## Computed change in volume per atom, distance to the site's neighbours and maximum atomic spin moment for point defects in crystals that contain tin

The table below lists the change in volume per atom, distance to the site's neighbours and maximum atomic spin moment of 7 point defects in crystals that contain tin, all calculated with r2SCAN in the unnamed plane-wave code.

| crystal | crystal structure | defect | change in volume (%) | mean distance to neighbours (Å) | max. spin moment of an atom (μB) |
|---|---|---|---|---|---|
| MgCdSn2O6 | R3 | Al-doped, cell of 40 atoms | -2.1 | 1.9527 | 0.11 |
| CaSnO3 | R-3 | 12.5% Ga | -1.0 | 2.0285 | 0.12 |
| ZnAg2SnS4 | Pmn2_1 | Sb-doped, cell of 32 atoms | 2.3 | 2.7057 | 0.19 |
| SnP2O7 | P-1 | As-doped, cell of 40 atoms | 2.7 | 2.2473 | 0.31 |
| Cu2ZnSnSe4 | I-4 | 12.5% Cr | -0.9 | 2.4142 | 2.93 |
| Cu2ZnSnS4 | I-4 | Cr-doped, cell of 32 atoms | 0.4 | 2.3770 | 3.51 |
| Cu3Sn | P6_3/mmc | 16.7% Mn | 3.6 | 2.7376 | 3.95 |

The change in volume per atom and the distance to the site's neighbours tend to rise together: where the change in volume per atom is larger, the distance to the site's neighbours is mostly larger too. This is not without exceptions. As-doped SnP2O7, whose change in volume per atom of 2.7 % is larger than that of Cu2ZnSnSe4 with 12.5% Cr (-0.9 %), has a distance to the site's neighbours of 2.2473 Å, which is smaller than the 2.4142 Å of Cu2ZnSnSe4 with 12.5% Cr. Taken separately, the 3 crystals that contain oxygen average 2.0762 Å in distance to the site's neighbours, and the rest average 2.5586 Å. At one end of the range stands Cu3Sn with 16.7% Mn, whose distance to the site's neighbours of 2.7376 Å is the largest in the table, and at the other end Al-doped MgCdSn2O6, with 1.9527 Å.